Density, density of states near the Fermi level and mean nearest-neighbour distance across crystals of four elements, computed values

The table below lists the density, density of states near the Fermi level and mean nearest-neighbour distance of 12 crystals of four elements, all calculated with r2SCAN in VASP.

\begin{tabular}{lrrrr}
\hline
crystal & structure & density (g/cm³) & DOS within 0.2 eV of the Fermi level (states/eV per atom) & mean nearest-neighbour distance (Å) \\
\hline
Sr2TiCrO6 & Fm-3m & 5.326 & 0.37 & 2.083 \\
AlGaInAs3 & I4mm & 5.587 & 0.30 & 2.532 \\
ZrNb3Al2C2 & P3m1 & 6.139 & 0.37 & 2.371 \\
Zn2Sn2TeSe3 & P4/mmm & 6.277 & 0.21 & 2.867 \\
CuGeBiSe & R3m & 6.834 & 0.10 & 2.495 \\
LaTi2BiO6 & R32 & 7.328 & 0.40 & 2.092 \\
TiTaAlC & P-3m1 & 7.891 & 0.27 & 2.323 \\
NiCuAg2Sn2 & Immm & 8.888 & 0.43 & 2.662 \\
Hf2Ti3CN4 & I4mm & 8.925 & 0.37 & 2.123 \\
Sc2TaNbAg4 & Pmm2 & 9.022 & 1.09 & 2.904 \\
HfVW2Si4 & Pmm2 & 9.756 & 0.51 & 2.546 \\
CuIrWMo & Pmm2 & 15.491 & 0.64 & 2.691 \\
\hline
\end{tabular}

The density of states near the Fermi level and the density broadly move together here. Where the density of states near the Fermi level is higher, the density is mostly higher too. The tendency does not hold for Sr2TiCrO6 and CuGeBiSe. The density of states near the Fermi level of Sr2TiCrO6 is higher, 0.37 states/eV per atom compared with 0.10 states/eV per atom, but its density, 5.326 g/cm³, is lower than that of CuGeBiSe, 6.834 g/cm³. In the density of states near the Fermi level column the two ends are Sc2TaNbAg4 and CuGeBiSe: Sc2TaNbAg4 has the highest density of states near the Fermi level with 1.09 states/eV per atom, and CuGeBiSe the lowest density of states near the Fermi level with 0.10 states/eV per atom. Calculations of this kind do not tell us whether all of these crystals can actually be made. Some of them exist only on paper.